We calculated the band gap, volume per atom and density of 12 crystals of space group I4mm with r2SCAN+rVV10. The calculations were run in VASP 6.6.1. The results are in the table. The mean atomic mass is fixed by the formula. The calculations do not change it.

\begin{tabular}{lrrrr}
\hline
crystal & band gap (eV) & volume per atom (Å³) & density (g/cm³) & mean atomic mass (u) \\
\hline
LaFeGe3 & 0.00 & 18.633 & 7.4 & 82.53 \\
LaIrGe3 & 0.00 & 19.880 & 9.2 & 109.80 \\
BaSrIrO4 & 0.00 & 14.547 & 7.8 & 68.74 \\
ZrTiAl6 & 0.00 & 16.303 & 3.8 & 37.62 \\
YScInN3 & 1.04 & 12.935 & 6.2 & 48.45 \\
ZrWO5 & 1.82 & 19.523 & 4.3 & 50.72 \\
WSnO5 & 2.57 & 18.535 & 4.9 & 54.65 \\
Sr3PbO4 & 2.59 & 16.994 & 6.5 & 66.76 \\
LaAlPbO4 & 2.76 & 12.744 & 8.1 & 62.44 \\
BaLaAlO4 & 3.09 & 13.441 & 6.5 & 52.46 \\
CaLaAlO4 & 3.41 & 11.989 & 5.3 & 38.57 \\
SrLaAlO4 & 3.48 & 12.578 & 6.0 & 45.36 \\
\hline
\end{tabular}

There is a trend in the table. Crystals with a higher density tend to have a higher mean atomic mass. The trend does not hold for YScInN3 and WSnO5. YScInN3 has a density of 6.2 g/cm³ and WSnO5 one of 4.9 g/cm³. Still, the mean atomic mass of YScInN3 is lower: 48.45 u against 54.65 u. Density is mass per volume. WSnO5 has heavier atoms, but its volume per atom is 18.535 Å³, while that of YScInN3 is 12.935 Å³. This is why WSnO5 is less dense. In the series CaLaAlO4 5.3 g/cm³, SrLaAlO4 6.0 g/cm³, BaLaAlO4 6.5 g/cm³, one element moves down its group. The density goes up every time.